A table of densities of states near the Fermi level for crystals of three elements

For 9 crystals of three elements, the densities of states near the Fermi level were calculated with PBE using VASP 6.6.1, and the results are collected in the following table. Prior to the calculations reported here, each structure was relaxed with PBEsol. The mean atomic mass in the table is not a result of the calculations but follows from the formula.

| crystal | structure | mean atomic mass (u) | DOS within 0.2 eV of the Fermi level (states/eV per atom) |
|---|---|---|---|
| MnCoB4 | Pmm2 | 26 | 0.3 |
| Fe2Ni2O | Cmmm | 49 | 0.7 |
| Al2Co5Cu | P3m1 | 52 | 0.8 |
| MnNi2Cu2 | I4/mmm | 60 | 1.2 |
| Cr3Ru3P2 | Pm | 65 | 0.9 |
| MgCdGe | I-4m2 | 70 | 0.5 |
| YTiGe | P4/nmm | 70 | 1.1 |
| RuPbS4 | Cmmm | 73 | 0.9 |
| Zn2HgSe3 | Immm | 95 | 0.4 |

With 1.2 states/eV per atom, MnNi2Cu2 shows the highest density of states near the Fermi level of the set, whereas MnCoB4, at 0.3 states/eV per atom, shows the lowest density of states near the Fermi level. Within this set, the mean atomic mass and the density of states near the Fermi level do not follow each other in any clear way.